Static permittivity, electronic permittivity and band gap of crystals that contain scandium

For 8 crystals that contain scandium, we collect here the static permittivity, electronic permittivity and band gap as obtained from PBE calculations carried out in the unnamed code.

```
crystal,structure,static relative permittivity,electronic relative permittivity,band gap (eV)
Sc2GaN3,Immm,122.4,9.79,0.89
YScInN3,Imm2,65.0,9.57,1.20
Sc2AlGaN4,Cm,63.9,8.69,1.04
Sc4In3N7,C2/m,50.3,9.62,1.43
Sc2Al3GaN6,C2/m,36.5,7.57,1.74
Sc3Ga2InN6,R3,13.6,6.78,1.78
ScGa2InN4,Pm,12.7,6.72,1.45
ScAlGaInN4,Pm,12.1,6.25,1.91
```

The static permittivity and the band gap broadly move in opposite directions: where the static permittivity is higher, the band gap is usually smaller. Not every pair follows this pattern. Although YScInN3 has a higher static permittivity than Sc2AlGaN4, 65.0 versus 63.9, its band gap of 1.20 eV is larger than that of Sc2AlGaN4, which is 1.04 eV. Of all entries, ScAlGaInN4 shows the largest band gap and Sc2GaN3 the smallest. The 5 crystals that contain indium have a mean band gap of 1.55 eV, compared with 1.22 eV for the rest.